# A table of Young's modulus, formation energy and Debye temperature for crystals that contain selenium

The following table gives calculated values for the Young's modulus, formation energy and Debye temperature of 6 crystals that contain selenium. The calculations were carried out in GPAW 26.7.0 with PBE+D3(BJ). The mean atomic mass given in the table is not a result of the calculations. It follows directly from the chemical formula.

```
crystal    structure  Young's modulus (GPa)  formation energy (eV/atom)  mean atomic mass (u)  elastic Debye temperature (K)
SeS               C2                  33.60                       −0.01                  55.5                          213.9
NaAgSe        P4/nmm                  49.28                       −0.62                  69.9                          222.3
ZnSe       rock salt                 103.63                       −0.43                  72.2                          312.6
ZnSe        wurtzite                  70.52                       −0.65                  72.2                          264.9
ZnSe     zinc blende                  72.42                       −0.66                  72.2                          268.6
ZnSe2           Pa-3                  81.90                       −0.35                  74.4                          277.6
```

Sorted by Young's modulus or by Debye temperature, the crystals appear in precisely the same order. Of the crystals in the table, ZnSe (rock salt) has the highest Debye temperature, 312.6 K, and SeS has the lowest, 213.9 K.